The table below lists the gap between filled and empty levels, maximum atomic spin moment and change in volume per atom of 11 point defects in crystals that contain niobium, all calculated with HSE06 in the unnamed code.

| crystal | crystal structure | defect | gap between filled and empty levels (eV) | max. spin moment of an atom (μB) | change in volume (%) |
|---|---|---|---|---|---|
| La3NbO7 | Pnma | Sr-doped, cell of 44 atoms | 1.85 | 0.477 | 0.791 |
| LiNbO3 | R3c | 25% Si | 0.89 | 1.099 | 0.119 |
| KNbO3 | Amm2 | Ru-doped, cell of 40 atoms | 2.64 | 1.584 | -1.223 |
| Ca2Nb2O7 | Fd-3m | Na-doped, cell of 44 atoms | 1.04 | 0.465 | 0.066 |
| NbTl3S4 | I-43m | 8.33% Hg | 0.78 | 0.357 | -1.354 |
| Ba2LaNbO6 | C2/m | P-doped, cell of 40 atoms | 1.41 | 0.506 | 3.415 |
| NbInO4 | P2/c | Zn-doped, cell of 24 atoms | 0.31 | 0.397 | -0.731 |
| NbAlO4 | C2/m | Cd-doped, cell of 36 atoms | 1.74 | 0.672 | 4.348 |
| LaNbO4 | I4_1/a | 12.5% Hf | 0.00 | 0.150 | 0.246 |
| Nb2O5 | C2/c | Sc-doped, cell of 28 atoms | 2.15 | 0.810 | 3.300 |
| ScNbO4 | P2/c | Ca-doped, cell of 24 atoms | 1.36 | 0.476 | 3.590 |

The largest maximum atomic spin moment in the table belongs to Ru-doped KNbO3 (1.584 μB), the smallest to LaNbO4 with 12.5% Hf (0.150 μB). As a rule, though not always, a crystal with a larger maximum atomic spin moment also has a larger gap between filled and empty levels. LiNbO3 with 25% Si and Sr-doped La3NbO7 go against this trend. LiNbO3 with 25% Si has the larger maximum atomic spin moment of the two (1.099 μB against 0.477 μB), yet its gap between filled and empty levels, 0.89 eV, is smaller than that of Sr-doped La3NbO7, 1.85 eV. The 3 crystals that contain lanthanum have a mean maximum atomic spin moment of 0.378 μB, compared with 0.733 μB for the rest.